Crystals of the NiAs type: lattice parameter a and minimum direct gap

This table gives calculated values of lattice parameter a and minimum direct gap for 9 crystals of the NiAs type. The calculations were done with PBE in VASP 6.6.1.

\begin{tabular}{lrr}
\hline
crystal & a (Å) & minimum direct gap (eV) \\
\hline
LiI & 4.24 & 4.3 \\
LiCl & 3.60 & 6.3 \\
MgSe & 3.87 & 2.3 \\
ZnS & 3.62 & 1.5 \\
LiBr & 3.86 & 4.9 \\
CdS & 3.88 & 0.5 \\
BaO & 3.81 & 2.6 \\
YN & 3.41 & 0.3 \\
MgS & 3.66 & 3.4 \\
\hline
\end{tabular}

For these crystals, the minimum direct gap and the lattice parameter a do not appear to be related in any clear way. The largest lattice parameter a in this table is that of LiI, 4.24 Å, while the smallest is that of YN, 3.41 Å. Only one element differs along the series LiCl 3.60 Å, LiBr 3.86 Å, LiI 4.24 Å, each time taking the next element down the same group, and each step brings a rise in the lattice parameter a.